Table of formation energy and density for crystals that contain niobium

Below are 12 crystals that contain niobium with their formation energy and density. The values come from calculations with PBE+D3(BJ), run in GPAW 26.7.0. These calculations do not tell whether each crystal can be made. Some of them exist only on paper.

| crystal | structure | formation energy (eV/atom) | density (g/cm³) |
|---|---|---|---|
| NbWMo2Se8 | Pmm2 | −0.692 | 7.62 |
| ScNbP2Br2 | Pm | −0.928 | 4.39 |
| Nb2O5 | P2_1/m | −2.631 | 4.92 |
| HfNbS4 | P2/m | −1.388 | 5.61 |
| NbSnSe2S2 | P3m1 | −0.570 | 5.64 |
| NbMoS4 | Pmmn | −1.094 | 4.90 |
| NbWP2Cl2 | P-6m2 | −0.080 | 6.59 |
| NbWSe4 | Cm | −0.708 | 8.13 |
| ScNbS4 | P2/m | −1.406 | 3.73 |
| Nb2Te2SeS | P3m1 | −0.718 | 6.73 |
| NbCl5 | P2_1/c | −1.343 | 2.68 |
| NbW3Se2S6 | P3m1 | −0.911 | 7.56 |

NbWP2Cl2 has the highest formation energy in the table, −0.080 eV/atom. Nb2O5 has the lowest formation energy, −2.631 eV/atom. Most pairs of crystals follow one pattern. The one with the higher density also has the higher formation energy. Not every pair fits. For Nb2O5 the density is 4.92 g/cm³, for NbCl5 it is 2.68 g/cm³, so Nb2O5 has the higher density. Its formation energy, −2.631 eV/atom, is still lower than that of NbCl5, −1.343 eV/atom. The mean formation energy is −0.598 eV/atom for the 4 crystals that contain tungsten and −1.260 eV/atom for the rest. Nb2O5 and NbMoS4 have nearly the same density, 4.92 g/cm³ and 4.90 g/cm³. Their formation energy differs clearly, −2.631 eV/atom against −1.094 eV/atom.